## Computed density of states near the Fermi level and mean nearest-neighbour distance, films with (0001) faces

Calculations with PBEsol in VASP gave the density of states near the Fermi level and mean nearest-neighbour distance of the 8 films with (0001) faces in this table.

<table>
<tr><th>crystal</th><th>crystal structure</th><th>film</th><th>DOS within 0.2 eV of the Fermi level (states/eV per atom)</th><th>mean nearest-neighbour distance (Å)</th></tr>
<tr><td>Ni(0001)</td><td>hcp</td><td>18.1 Å</td><td>1.99</td><td>2.4379</td></tr>
<tr><td>Ag3Au2(0001)</td><td>–</td><td>12 Å, Au at the surface</td><td>0.30</td><td>2.8575</td></tr>
<tr><td>CuAgAu(0001)</td><td>–</td><td>13 Å, Au at the surface</td><td>0.29</td><td>2.6586</td></tr>
<tr><td>La(0001)</td><td>–</td><td>12 Å, La at the surface</td><td>1.93</td><td>3.5272</td></tr>
<tr><td>ZnAg2(0001)</td><td>–</td><td>7 Å, Ag at the surface</td><td>0.30</td><td>2.6120</td></tr>
<tr><td>Sb(0001)</td><td>R-3m</td><td>7.3 Å</td><td>0.11</td><td>2.9218</td></tr>
<tr><td>MgCuAg(0001)</td><td>–</td><td>13 Å, Mg at the surface</td><td>0.37</td><td>2.6924</td></tr>
<tr><td>Zr3Hf(0001)</td><td>P6_3/mmc</td><td>5.1 Å</td><td>1.62</td><td>2.9061</td></tr>
</table>

Across this table, density of states near the Fermi level and mean nearest-neighbour distance vary without a clear connection. The mean nearest-neighbour distance ranges from 2.4379 Å for Ni(0001) to 3.5272 Å for La(0001).